### Ionisation energy, surface energy, band gap and electron affinity for a set of films with (100) faces

GPAW 26.7.0 calculations at the PBE level gave the ionisation energy, surface energy, band gap and electron affinity of 13 films with (100) faces shown in the table.

```
crystal          crystal structure    film  ionisation energy (eV)  surface energy (J/m²)  band gap (eV)  electron affinity (eV)
Si5Ge2C(100)                   I-4  10.5 Å                    4.83                  1.315          0.437                     4.4
As2Te3(100)                   C2/m  20.9 Å                    4.80                  0.045          0.507                     4.3
In2SeS2(100)                    C2  14.8 Å                    5.92                  0.269          0.521                     5.4
Te5Se(100)                      C2  11.7 Å                    5.12                  0.362          0.552                     4.6
Tl2CdSnTe4(100)              I-42m   4.3 Å                    5.16                  0.146          0.638                     4.5
Al3B2P5(100)                  Imm2   3.6 Å                    5.64                  0.654          1.438                     4.2
TiSnPb2O6(100)                I4/m  11.4 Å                    5.88                  0.792          1.998                     3.9
Na3Ag2Cl5(100)                C2/m   5.7 Å                    6.17                  0.356          2.324                     3.8
NbVO5(100)                  Pmn2_1   3.7 Å                    7.04                  0.427          2.381                     4.7
HfTiO4(100)                   Pmma   7.8 Å                    6.77                  0.721          2.400                     4.4
TiSnO4(100)                  I-4m2   7.8 Å                    7.10                  0.630          2.640                     4.5
MgSiO3(100)                   C2/m   5.2 Å                    6.36                  0.860          2.834                     3.5
YClO(100)                   P4/nmm   9.8 Å                    5.96                  0.712          4.210                     1.7
```

The ionisation energy and the band gap tend to increase together: crystals with a higher ionisation energy mostly have a larger band gap. This does not hold for NbVO5(100) and YClO(100): NbVO5(100) has the higher ionisation energy of the two, 7.04 eV compared with 5.96 eV, while its band gap of 2.381 eV is smaller than the 4.210 eV of YClO(100).